**Calculated density, volume per atom and electronic permittivity of crystals that contain thallium**

The table below lists the density, volume per atom and electronic permittivity of 6 crystals that contain thallium, as calculated with PBE in VASP 6.6.1.

| crystal | structure | density (g/cm³) | volume per atom (Å³) | electronic relative permittivity |
|---|---|---|---|---|
| TlF | zinc blende | 6.4 | 29.03 | 3.11 |
| TlBr | zinc blende | 4.5 | 52.71 | 3.11 |
| CsTlBr2 | P-3m1 | 4.7 | 44.30 | 3.28 |
| TlI | zinc blende | 4.4 | 62.62 | 3.44 |
| TlCl | CsCl type | 6.7 | 29.58 | 5.06 |
| Tl3AsS3 | R3m | 6.4 | 29.15 | 8.46 |

Of the crystals listed, TlCl has the highest density, 6.7 g/cm³, and TlI has the lowest density, 4.4 g/cm³. In general, the density is lower where the volume per atom is larger. A counterexample is TlCl, whose volume per atom (29.58 Å³) is larger than that of TlF (29.03 Å³) but whose density (6.7 g/cm³) is higher than the value for TlF (6.4 g/cm³). TlCl is denser than TlF despite a larger volume per atom. This follows from the heavier atoms of TlCl, with a mean atomic mass of 119.91 u against 111.69 u.